## The density, effective electron mass and mean nearest-neighbour distance of crystals that contain barium

The table below lists the calculated density, effective electron mass and mean nearest-neighbour distance of 10 crystals that contain barium, obtained with PBEsol in GPAW 26.7.0.

```
crystal            structure  density (g/cm³)  electron mass (mₑ)  mean nearest-neighbour distance (Å)
BaSrHfPbO6             F-43m             7.98                 0.3                               2.2456
BaSrZr2O6               Pmm2             5.83                 0.6                               2.2112
BaZrO3      cubic perovskite             6.29                 0.5                               2.2629
BaCaZrTiO6             F-43m             5.25                 0.6                               2.1467
Ba2In2O5                Ima2             6.39                 0.2                               2.2102
BaSrZrTiO6              Pmm2             5.71                 0.6                               2.1097
BaLaBiI8                  C2             6.00                 0.5                               3.2586
Ba6SiGeO10             I-42m             5.95                 0.5                               2.1446
BaSnP2O8               P-3m1             4.18                 0.6                               1.6948
BaSrTiPbO6                Cm             7.02                 0.4                               2.1098
```

Of all entries, BaSrHfPbO6 shows the highest density, 7.98 g/cm³, and BaSnP2O8 the lowest, 4.18 g/cm³. In this set the density and the effective electron mass pull in opposite directions: where the density is higher, the effective electron mass is mostly smaller. Still, there are departures from the trend, such as BaSrHfPbO6 and Ba2In2O5. Here BaSrHfPbO6 has the higher density, at 7.98 g/cm³ against 6.39 g/cm³, while its effective electron mass is larger, at 0.3 mₑ against 0.2 mₑ. Splitting the table helps here: the 4 crystals that contain strontium average 6.63 g/cm³ in density, the remaining ones 5.68 g/cm³. BaZrO3 and Ba2In2O5 have nearly the same density (6.29 g/cm³ and 6.39 g/cm³), yet their effective electron mass values differ clearly, at 0.5 mₑ and 0.2 mₑ.